Each row is one of 13 crystals that contain aluminium, and the columns give the effective hole mass, minimum direct gap and density. The numbers are calculated, using r2SCAN as implemented in the unnamed plane-wave code.

```
crystal,structure,hole mass (mₑ),minimum direct gap (eV),density (g/cm³)
AlTlAsP,Pmm2,0.101,0.47,5.6
Al2Ga2As3P,P-4m2,0.236,1.61,4.2
YAl4N5,I4/mmm,0.325,1.16,4.5
Al5As2P2N,R3m,0.335,0.42,3.1
Zn2AlAgSe4,I-42m,0.399,1.66,5.1
AlGaCu2SeS3,P1,0.554,1.51,4.3
AlGa5N6,P3m1,0.558,2.61,5.7
Al3In2N5,Immm,0.604,2.71,6.2
Al3BN4,Cmc2_1,0.681,4.57,3.3
La2LuAl3O9,P-3m1,0.856,4.15,7.1
Sc2AlBiO6,P-6m2,0.896,2.32,5.4
Al2Se2S,Imm2,1.251,2.75,3.3
Al3GaO6,Cm,3.753,5.02,4.2
```

Roughly speaking, the crystals that have the larger effective hole mass are also the ones with the larger minimum direct gap, though there are exceptions. One pair that breaks the pattern is Al5As2P2N and Al2Ga2As3P. The effective hole mass of Al5As2P2N is 0.335 mₑ and that of Al2Ga2As3P is 0.236 mₑ, yet the minimum direct gap of Al5As2P2N, 0.42 eV, is smaller than the 1.61 eV of Al2Ga2As3P. If you scan the minimum direct gap column, the top value belongs to Al3GaO6 with 5.02 eV and the bottom value to Al5As2P2N with 0.42 eV.